Please find below the volume per atom, density and minimum direct gap of 9 crystals of three elements, which I calculated with MS2 in GPAW. The column for mean atomic mass requires no calculation, since it follows from the formula.

| crystal | structure | mean atomic mass (u) | volume per atom (Å³) | density (g/cm³) | minimum direct gap (eV) |
|---|---|---|---|---|---|
| NbRhPb | half-Heusler | 134 | 20.0 | 11.137 | 1.2 |
| NbRhSn | half-Heusler | 105 | 19.3 | 9.030 | 1.1 |
| NbRhGe | half-Heusler | 89 | 17.3 | 8.600 | 1.2 |
| Ga2SbAs | P-4m2 | 84 | 25.7 | 5.432 | 0.2 |
| CaCd2As2 | P-3m1 | 83 | 23.8 | 5.788 | 0.5 |
| ScInN2 | P-4m2 | 47 | 15.0 | 5.200 | 1.9 |
| ScGaN2 | P3m1 | 36 | 13.1 | 4.521 | 2.2 |
| YHF2 | P4/mmm | 32 | 20.0 | 2.651 | 4.8 |
| GaAlN2 | P-4m2 | 31 | 11.1 | 4.650 | 2.9 |

There is a general tendency for the mean atomic mass to be lower where the minimum direct gap is larger. An exception can be seen in NbRhPb, whose minimum direct gap (1.2 eV) is larger than that of Ga2SbAs (0.2 eV), while its mean atomic mass (134 u) is higher than that of Ga2SbAs (84 u). Another exception is NbRhGe, whose minimum direct gap of 1.2 eV is larger than that of CaCd2As2 (0.5 eV), while its mean atomic mass (89 u) is nonetheless higher than the value for CaCd2As2 (83 u). At 4.8 eV, the minimum direct gap of YHF2 is the largest in the table. That of Ga2SbAs, at 0.2 eV, is the smallest.